**Effective electron mass, effective hole mass and minimum direct gap for a set of crystals of space group Pm**

GPAW 26.7.0 calculations with GLLB-SC gave the effective electron mass, effective hole mass and minimum direct gap of the 7 crystals of space group Pm in the table. Structures were relaxed beforehand with PBE+D3(BJ). Mean atomic masses come from the chemical formulas, not from the calculations.

```
crystal      electron mass (mₑ)  hole mass (mₑ)  mean atomic mass (u)  minimum direct gap (eV)
Bi3SbTe4Se2                0.11             0.1                141.70                     0.40
Mo4Te3Se2S3                0.55             1.5                 85.06                     1.23
Bi3SbTe3S3                 0.23             0.2                122.77                     0.63
W2Mo2SeS7                  0.65             0.8                 71.91                     1.72
Bi2Sb2Te5Se                0.12             0.1                137.85                     0.48
W2Mo2Se3S5                 0.65             0.8                 79.73                     1.64
TaVSe5                     1.66             1.3                 89.54                     0.77
```

The minimum direct gap is largest for W2Mo2SeS7 (1.72 eV) and smallest for Bi3SbTe4Se2 (0.40 eV). Ordered by minimum direct gap, the crystals appear in exactly the reverse order of that by mean atomic mass. Crystals that contain molybdenum (3 in the table) average 1.53 eV in minimum direct gap, while the others average 0.57 eV.

Such calculations cannot tell whether all of these crystals can be prepared. Some of them are known only on paper.